Calculated maximum atomic spin moment and gap between filled and empty levels for point defects in crystals that contain oxygen

For 11 point defects in crystals that contain oxygen, the table gives the maximum atomic spin moment and gap between filled and empty levels as calculated with vdW-DF in SIESTA 5.4.2. Before these calculations, we relax the crystal structures with r2SCAN.

| crystal | crystal structure | defect | max. spin moment of an atom (μB) | gap between filled and empty levels (eV) |
|---|---|---|---|---|
| MgO | rock salt | Pt-doped, cell of 54 atoms | 1.3 | 0.935 |
| InBO3 | R-3c | In vacancy, cell of 39 atoms | 0.3 | 0.000 |
| KClO3 | R3m | Cl vacancy, cell of 44 atoms | 0.4 | 1.207 |
| Mg3ZnO4 | Pm-3m | Cu-doped, cell of 32 atoms | 0.6 | 0.139 |
| Na2MoO4 | spinel | Mo vacancy, cell of 27 atoms | 1.5 | 1.842 |
| Mg14Ge5O24 | Pbam | Mg vacancy (site 6 of 6), cell of 85 atoms | 0.5 | 0.051 |
| Sr2In2O5 | Ima2 | P-doped, cell of 36 atoms | 0.6 | 0.242 |
| CaMoO4 | I4_1/a | 6.25% N | 0.6 | 0.645 |
| CdSb2O6 | P-31m | Mo-doped, cell of 27 atoms | 0.6 | 0.000 |
| TaInO4 | P2/c | Zn-doped, cell of 24 atoms | 0.1 | 0.000 |
| K3NbO8 | I-42m | N-doped, cell of 24 atoms | 0.7 | 1.458 |

Crystals with a larger maximum atomic spin moment mostly have a larger gap between filled and empty levels as well. Cu-doped Mg3ZnO4 and the Cl vacancy in KClO3 break the tendency. The maximum atomic spin moment is larger for Cu-doped Mg3ZnO4 (0.6 μB, against 0.4 μB), while the gap between filled and empty levels is smaller for Cu-doped Mg3ZnO4 (0.139 eV, against 1.207 eV). On average, the gap between filled and empty levels is 0.081 eV for the 3 crystals that contain indium and 0.785 eV for the others.